For this exercise we took 8 crystals that contain iodine and calculated their formation energy and band gap with PBEsol, using GPAW. The results are in the table.

| crystal | structure | formation energy (eV/atom) | band gap (eV) |
|---|---|---|---|
| Ca4CI4 | I4/mmm | −1.0895 | 0.000 |
| LuTi2S4I | P4/mmm | −1.3228 | 0.000 |
| SrZrI2 | P-3m1 | −0.8005 | 0.000 |
| Li2I3 | R-3c | −1.0370 | 0.000 |
| Cs2AuBiI6 | P4/mmm | −0.9552 | 0.000 |
| Cs2GePbI6 | Fm-3m | −1.1132 | 0.707 |
| CsTlICl | P4mm | −1.3561 | 2.416 |
| LiI | rock salt | −1.3921 | 4.318 |

When we sorted the crystals by formation energy, the band gap mostly went the other way: where the formation energy was higher, the band gap was usually smaller. The trend did not hold for every pair. Cs2GePbI6 had the higher formation energy (−1.1132 eV/atom against −1.3228 eV/atom), yet its band gap (0.707 eV) was larger than that of LuTi2S4I (0.000 eV). The band gaps we obtained with PBEsol are likely to be smaller than measured band gaps, since this is usually the case for PBEsol.